**Calculated density and band gap of crystals that contain gallium**

The density and band gap reported here for 9 crystals that contain gallium are calculated values. They were obtained with the unnamed plane-wave code, using r2SCAN.

```
crystal	density (g/cm³)	band gap (eV)
Ga4Te2Se3S (Cm)	4.701	2.08
AlGaAsP (Pmm2)	3.901	1.80
Al3Ga2Sb5 (C2)	4.712	1.20
NaGaTe2 (I4/mcm)	4.958	0.56
GaIn2As2N (P3m1)	5.776	0.00
Ga2BiSb (R3m)	6.423	0.00
Al5Ga3Au4 (P-43m)	8.603	0.00
Al2GaB3Sb6 (P3m1)	5.228	0.00
Al3GaIn2As6 (C2/m)	5.712	0.00
```

The density is highest for Al5Ga3Au4 (8.603 g/cm³) and lowest for AlGaAsP (3.901 g/cm³). The densities and band gaps in the table are broadly anticorrelated: crystals with a higher density mostly show a smaller band gap. Counter to this tendency, the band gap of Ga4Te2Se3S (2.08 eV) is larger than that of AlGaAsP (1.80 eV), even though the density of Ga4Te2Se3S is higher (4.701 g/cm³ vs 3.901 g/cm³). The density of Ga4Te2Se3S is 4.701 g/cm³, close to the 4.712 g/cm³ of Al3Ga2Sb5, whereas the band gap is 2.08 eV for Ga4Te2Se3S and 1.20 eV for Al3Ga2Sb5.